Formation energy, mean nearest-neighbour distance, density and band gap of crystals that contain oxygen

The table lists the formation energy, mean nearest-neighbour distance, density and band gap of 15 crystals that contain oxygen. All values were calculated with r2SCAN in VASP.

| crystal | formation energy (eV/atom) | mean nearest-neighbour distance (Å) | density (g/cm³) | band gap (eV) |
|---|---|---|---|---|
| PbSbNO2 (P4/mmm) | -0.68 | 2.19 | 9.4 | 0.000 |
| CrW3O12 (Cm) | -2.06 | 1.76 | 6.0 | 1.420 |
| MoO2 (P4_2/mnm) | -2.08 | 1.96 | 6.5 | 0.000 |
| TiCd2SnO6 (R3) | -2.10 | 2.03 | 6.5 | 2.782 |
| Y2Te2O (P-6m2) | -2.15 | 2.73 | 5.4 | 0.877 |
| LiWO3 (cubic perovskite) | -2.19 | 2.09 | 6.9 | 0.000 |
| AlIn3O6 (R3) | -2.19 | 1.99 | 6.7 | 2.409 |
| KScSn2O6 (Pmm2) | -2.22 | 2.08 | 5.1 | 2.274 |
| HfGa2MoO8 (Cm) | -2.48 | 1.87 | 5.9 | 1.895 |
| Ca2TaBiO6 (Fm-3m) | -2.51 | 2.20 | 6.2 | 2.301 |
| Y4P2O3 (P-6m2) | -2.70 | 2.42 | 4.7 | 0.000 |
| NaAlSiO4 (P6_3) | -2.99 | 1.75 | 2.4 | 4.722 |
| Mg4TiSiO8 (P3m1) | -3.07 | 1.82 | 3.3 | 5.001 |
| SrZrO3 (P4mm) | -3.60 | 2.19 | 5.3 | 3.895 |
| Sr2HfTiO6 (I4/m) | -3.60 | 2.11 | 6.5 | 3.115 |

The band gap and the formation energy tend to move in opposite directions. A larger band gap mostly goes with a lower formation energy. The tendency does not hold for TiCd2SnO6 and Y4P2O3. The band gap of TiCd2SnO6 is larger (2.782 eV, against 0.000 eV for Y4P2O3). Its formation energy is higher (-2.10 eV/atom, against -2.70 eV/atom).